## The mean nearest-neighbour distance, formation energy and density of crystals of space group C222

The table below listed the mean nearest-neighbour distance, formation energy and density of 12 crystals of space group C222, all calculated with LDA in GPAW 26.7.0.

| crystal | mean nearest-neighbour distance (Å) | formation energy (eV/atom) | density (g/cm³) |
|---|---|---|---|
| TiSi2O6 | 1.638 | -3.0736 | 2.379 |
| Ti2GeO6 | 1.764 | -2.7241 | 2.642 |
| Zn5CdTe6 | 2.638 | -0.2669 | 6.711 |
| Sr3LaSi8 | 2.575 | -0.5226 | 4.062 |
| Ta4Al11Pt | 2.657 | -0.3715 | 8.277 |
| W2MoSi6 | 2.542 | -0.4269 | 8.912 |
| Si2CO6 | 1.475 | -2.3502 | 2.640 |
| Nb8C3N3 | 2.133 | -1.0029 | 8.304 |
| Si2SnO6 | 1.648 | -2.5091 | 3.138 |
| Ta4Al11Ni | 2.624 | -0.3051 | 7.479 |
| AlGa5Sb4As2 | 2.544 | -0.1767 | 5.405 |
| Zr3HfO8 | 2.040 | -3.8179 | 5.870 |

When the crystals were compared by mean nearest-neighbour distance and by formation energy, a larger mean nearest-neighbour distance was mostly matched by a higher formation energy. For Zr3HfO8 compared with Si2CO6, the tendency was reversed. The mean nearest-neighbour distance was 2.040 Å against 1.475 Å, while the formation energy was -3.8179 eV/atom against -2.3502 eV/atom, so Zr3HfO8 had the larger mean nearest-neighbour distance and still the lower formation energy. Of all entries, AlGa5Sb4As2 had the highest formation energy (-0.1767 eV/atom) and Zr3HfO8 the lowest formation energy (-3.8179 eV/atom). Averaged over the 5 crystals that contain oxygen, the formation energy was -2.8950 eV/atom. The remaining crystals averaged -0.4389 eV/atom.